Calculated values of c-axis Drude plasma energy, basal-plane product of resistivity and mean free path and Fermi velocity for 7 crystals that contain ruthenium are collected in the table. The calculations used PBEsol in VASP.

| crystal | structure | c-axis Drude plasma energy (eV) | basal-plane product of resistivity and mean free path (×10⁻¹⁶ Ω m²) | mean Fermi velocity (×10⁵ m/s) |
|---|---|---|---|---|
| IrRuGePb | P4mm | 4.577 | 12.7 | 3.97 |
| AlRu | P3m1 | 3.202 | 10.7 | 3.62 |
| NiCuIrRu | P4mm | 4.130 | 6.9 | 3.37 |
| NbIrRu2 | P4/mmm | 7.487 | 5.7 | 4.84 |
| CoRu2Mo | P-6m2 | 5.854 | 5.6 | 3.67 |
| RuMo | WC type | 6.587 | 5.4 | 5.08 |
| CoNiRu2 | R-3m | 5.676 | 4.2 | 3.49 |

RuMo shows the highest Fermi velocity here (5.08 ×10⁵ m/s), NiCuIrRu the lowest (3.37 ×10⁵ m/s). The Fermi velocity and the c-axis Drude plasma energy tend to rise together: a crystal whose Fermi velocity is higher usually has a higher c-axis Drude plasma energy.

IrRuGePb runs against this: its Fermi velocity is higher than that of CoRu2Mo (3.97 ×10⁵ m/s against 3.67 ×10⁵ m/s), yet its c-axis Drude plasma energy, 4.577 eV, is lower than the 5.854 eV of CoRu2Mo. The Fermi velocity hardly separates AlRu (3.62 ×10⁵ m/s) from CoRu2Mo (3.67 ×10⁵ m/s). Their c-axis Drude plasma energy, however, does: 3.202 eV for AlRu and 5.854 eV for CoRu2Mo.